### Computed distance to the site's neighbours and density of states near the Fermi level for point defects in crystals that contain phosphorus

The table lists distance to the site's neighbours and density of states near the Fermi level for 9 point defects in crystals that contain phosphorus. All values were calculated with PBE+D3(BJ) in VASP.

| crystal | crystal structure | defect | mean distance to neighbours (Å) | DOS within 0.4 eV of the Fermi level (states/eV per atom) |
|---|---|---|---|---|
| VInP2I2 | P-6m2 | Te-doped, cell of 24 atoms | 2.91 | 0.56 |
| VInP2Br2 | P-6m2 | 12.5% Si | 2.46 | 0.55 |
| MoPI | P6_3mc | 25% Se | 2.55 | 0.35 |
| PtPBr | P3m1 | Se-doped, cell of 27 atoms | 2.54 | 0.26 |
| Hf2P3I3 | Pm | 16.7% Se | 2.92 | 0.23 |
| NiPS3 | C2/m | 25% Mg | 2.56 | 0.22 |
| Sb4P3Cl3 | Pm | 16.7% S | 2.54 | 0.18 |
| P | Cmce | S-doped, cell of 24 atoms | 2.35 | 0.16 |
| As4P | Cm | Sb-doped, cell of 30 atoms | 2.68 | 0.15 |

The distance to the site's neighbours is largest for Hf2P3I3 with 16.7% Se (2.92 Å) and smallest for S-doped P (2.35 Å). No clear link between density of states near the Fermi level and distance to the site's neighbours appears in these data. The mean distance to the site's neighbours is 2.79 Å for the 3 crystals that contain iodine and 2.52 Å for the rest.